The following table gives the mean nearest-neighbour distance, elastic constant C33 and elastic constant C11 of 11 crystals that contain mercury. Every value in it was calculated with PET-OMat-S in UPET 0.3.1.

```
crystal	structure	mean nearest-neighbour distance (Å)	C33 (GPa)	C11 (GPa)
LiAl2HgPd4	R-3m	2.60	109.92	184
CdNi6Hg2Pb3	P-6m2	2.66	138.18	157
ZnFe2HgSb4	P-3m1	2.63	138.73	124
MnBe3Au3Hg	R3	2.46	166.32	122
Zn2NiHg	P4/mmm	2.60	64.19	96
Mg3Hg3SeS5	P3m1	2.52	83.65	75
HgZnTe2	P-4m2	2.74	50.20	64
Ac4MgHgGe2	R-3m	3.42	66.56	62
HgPbTe2	R-3m	3.15	51.12	50
ZnHgPbSe3	P3m1	2.66	58.89	44
HgPbTeSe	R3m	2.85	36.14	37
```

At one end of the range in elastic constant C33 stands MnBe3Au3Hg with 166.32 GPa, at the other HgPbTeSe with 36.14 GPa. On the whole, crystals with a higher elastic constant C33 also have a higher elastic constant C11, though the rule is not strict.

Not every pair fits. For MnBe3Au3Hg and LiAl2HgPd4 the elastic constant C33 is 166.32 GPa and 109.92 GPa, the elastic constant C11 122 GPa and 184 GPa, so MnBe3Au3Hg has the lower elastic constant C11 in spite of its higher elastic constant C33. The 3 crystals that contain tellurium have a mean elastic constant C33 of 45.82 GPa, the others one of 103.31 GPa.